# Crystals of space group P-4m2 that contain antimony: formation energy, lattice parameter a and density

The table gives formation energy, lattice parameter a and density for 9 crystals of space group P-4m2 that contain antimony, calculated with SevenNet-l3i5 in SevenNet.

| crystal | formation energy (eV/atom) | a (Å) | density (g/cm³) |
|---|---|---|---|
| Al3GaSb2P2 | −0.35 | 4.1002 | 3.81 |
| AlInSbP | −0.23 | 4.2832 | 4.34 |
| Ga2SbAs | −0.22 | 4.2168 | 5.25 |
| In2SbAs | −0.16 | 4.5136 | 5.36 |
| InAlSb2 | −0.14 | 4.5365 | 4.82 |
| AlGaIn2Sb4 | −0.13 | 4.5404 | 5.09 |
| AlTlSb2 | −0.03 | 4.5562 | 5.75 |
| In4Sb3N | 0.10 | 4.3460 | 5.82 |
| TlNiSb2 | 0.17 | 4.6717 | 7.23 |

Where the formation energy is higher, the lattice parameter a is mostly larger too. In4Sb3N and InAlSb2 go against this tendency. The formation energy of In4Sb3N is 0.10 eV/atom and that of InAlSb2 is −0.14 eV/atom, but the lattice parameter a of In4Sb3N, 4.3460 Å, is smaller than that of InAlSb2, 4.5365 Å. At the ends of the lattice parameter a range stand Al3GaSb2P2, with 4.1002 Å, and TlNiSb2, with 4.6717 Å.